# Crystals of space group P4/mmm: volume per atom and density

The following table contains the volume per atom and density of 17 crystals of space group P4/mmm. None of the values are measured. They were obtained from calculations with PBE in the unnamed plane-wave code.

```
crystal   volume per atom (Å³)  density (g/cm³)
Na3Sc                     31.8             1.49
Ta4Mo                     31.0             8.77
InSb2As3                  27.7             5.82
Zn4W                      26.4             5.59
CdSb3O                    26.4             6.21
SrAlMo4                   25.8             5.34
TaAl2                     21.4             6.08
Ca2SeO                    21.0             3.46
KRu                       20.4             5.72
VTl                       18.5            11.45
SiGe2C2                   16.4             3.99
LiF                       16.2             1.33
TaRu                      16.0            14.63
Ti3Al4Ni                  15.3             4.21
LiAgC                     13.1             5.35
Ti5SiN6                    9.4             5.20
TaAl3N4                    9.3             7.10
```

For the crystals listed, the volume per atom and the density appear to vary independently of each other. A crystal's density follows from two quantities, the mean atomic mass and the volume per atom. Dividing the first by the second, in u and Å³, and multiplying by 1.6605 gives the density in g/cm³. The values of volume per atom span the interval between TaAl3N4, at 9.3 Å³, and Na3Sc, at 31.8 Å³.